Using HSE06 in VASP 6.6.1, we calculated the band gaps of 8 crystals of space group P3m1 that contain sulfur, and the results are listed below. Before these calculations, the crystal structures were relaxed with rev-vdW-DF2. Unlike the other columns, the mean atomic mass comes straight from the formula rather than from the calculations.

| crystal | mean atomic mass (u) | band gap (eV) |
|---|---|---|
| NbReMo2S8 | 60.6 | 0.000 |
| ZrSeS | 67.4 | 1.192 |
| HfSnSeS3 | 78.7 | 1.226 |
| HfMoTe2S2 | 99.0 | 0.000 |
| Mo2Te3S | 101.1 | 0.699 |
| Mo4Te6SeS | 105.0 | 0.310 |
| Pt3Se5S | 112.5 | 0.000 |
| WMoTe3S | 115.8 | 0.673 |

There is no obvious link between mean atomic mass and band gap among these crystals.